Using the unnamed code with PBEsol, we computed change in volume per atom and distance to the site's neighbours for 15 ruthenium-doped crystals. The values follow.

```
crystal     crystal structure                                                               defect  change in volume (%)  mean distance to neighbours (Å)
BaSr2Ti3O9              P-3m1                                           Ru-doped, cell of 30 atoms                -0.097                           1.9600
CoCuAg                   P3m1                                           Ru-doped, cell of 27 atoms                 0.854                           2.6489
IrGe4                  P3_121                                           Ru-doped, cell of 30 atoms                -0.079                           2.5175
Ti                        hcp                                           Ru-doped, cell of 36 atoms                -0.863                           2.8322
NbN                   WC type                                           Ru-doped, cell of 36 atoms                -0.203                           2.2928
V2Mn2O7                  C2/m                                           Ru-doped, cell of 33 atoms                 0.521                           1.8482
Ag                        fcc                                           Ru-doped, cell of 27 atoms                -0.818                           2.8354
ZnO               zinc blende                                           Ru-doped, cell of 32 atoms                 1.703                           2.0948
ZrV2              cubic Laves                                           Ru-doped, cell of 24 atoms                 0.219                           2.5602
InAs              zinc blende                                           Ru-doped, cell of 32 atoms                -1.573                           2.3565
FePd3              Cu3Au type                                           Ru-doped, cell of 32 atoms                 0.544                           2.7205
Ge                    diamond                                           Ru-doped, cell of 54 atoms                -0.512                           2.3668
YTaO4                    P2/c                                           Ru-doped, cell of 24 atoms                -0.103                           1.9708
TaNbO5                   Amm2  Ru-doped, +2.4% biaxial strain in the (001) plane, cell of 28 atoms                -0.815                           1.9544
WO3                    P4/ncc                                           Ru-doped, cell of 32 atoms                -0.696                           1.8522
```

Ru-doped ZnO shows the largest change in volume per atom here (1.703 %), while Ru-doped InAs shows the smallest (-1.573 %). No clear link between the distance to the site's neighbours and the change in volume per atom appears here.